### Computed values of minimum direct gap, electron affinity and ionisation energy for films that contain oxygen

For 9 films that contain oxygen, the minimum direct gap, electron affinity and ionisation energy were calculated with LDA in SIESTA 5.4.2, and the results are collected in the following table. Relaxation of the crystal structures had been carried out with PBEsol before the present calculations were made.

| crystal | crystal structure | film | minimum direct gap (eV) | electron affinity (eV) | ionisation energy (eV) |
|---|---|---|---|---|---|
| ZnCdO2(11-20) | P3m1 | 10.1 Å | 0.751 | 5.2 | 5.921 |
| WO3(100) | P4/ncc | 13.2 Å | 1.002 | 7.7 | 8.684 |
| TiGeO4(010) | Cmmm | 9.6 Å | 0.625 | 7.0 | 7.627 |
| SiO2(110) | rutile | 14.8 Å | 3.751 | 4.5 | 8.206 |
| GaInO3(0001) | R-3 | 14.1 Å | 1.768 | 4.8 | 6.554 |
| TaNO(100) | C2/m | 6.2 Å | 2.310 | 5.3 | 7.524 |
| SrHfO3(100) | Pnma | 11.5 Å | 3.781 | 2.2 | 5.964 |
| ZrHfO4(010) | P2_1/c | 4.8 Å | 4.301 | 3.4 | 7.746 |
| Ba2PbO4(001) | I4/mmm | 19.9 Å | 1.402 | 2.5 | 3.817 |

In general, a larger minimum direct gap is accompanied by a smaller electron affinity, although the relation is not strict. The tendency does not hold for SiO2(110) and Ba2PbO4(001). Here SiO2(110) has the larger minimum direct gap (3.751 eV, against 1.402 eV for Ba2PbO4(001)), but its electron affinity, 4.5 eV, is larger than the 2.5 eV found for Ba2PbO4(001). Among the crystals listed, ZrHfO4(010) has the largest minimum direct gap, at 4.301 eV, whereas the smallest minimum direct gap, 0.625 eV, belongs to TiGeO4(010).